Films with (100) faces: surface energy and mean nearest-neighbour distance

The table lists surface energy and mean nearest-neighbour distance for 13 films with (100) faces, calculated with PBE in the unnamed code.

```
crystal	crystal structure	film	surface energy (J/m²)	mean nearest-neighbour distance (Å)
HfWO4(100)	Pmn2_1	7.6 Å	1.29	1.9684
CoNiSiGe(100)	P2_1	9.2 Å	1.12	2.3012
In4CuAg(100)	I422	10.3 Å	0.51	2.7781
ZrO2(100)	Pca2_1	13.3 Å	1.14	2.0278
Al4Cu3(100)	C2/m	4.4 Å	1.02	2.5837
Hf3Ti2N5(100)	C2/m	18.2 Å	2.47	2.1386
Y2Sc2InN5(100)	C2/m	14.4 Å	2.59	2.2110
SnPb4S5(100)	I4/mmm	8.5 Å	0.22	2.7370
LuNi2B2C(100)	I4/mmm	6.9 Å	2.24	1.8252
GaBi(100)	P4/nmm	9.3 Å	0.39	2.8837
MgZn3Cd2O6(100)	C2	15.2 Å	0.78	2.0021
TiFeB2(100)	Pmn2_1	6.0 Å	3.00	1.9620
Ag3Pd(100)	I4/mmm	6.2 Å	0.99	2.8393
```

TiFeB2(100) has the highest surface energy in the table (3.00 J/m²), and SnPb4S5(100) has the lowest surface energy (0.22 J/m²). A higher surface energy generally goes with a smaller mean nearest-neighbour distance here, though not in every case. An exception: CoNiSiGe(100) has a higher surface energy than MgZn3Cd2O6(100) (1.12 J/m² against 0.78 J/m²), yet its mean nearest-neighbour distance is larger (2.3012 Å against 2.0021 Å).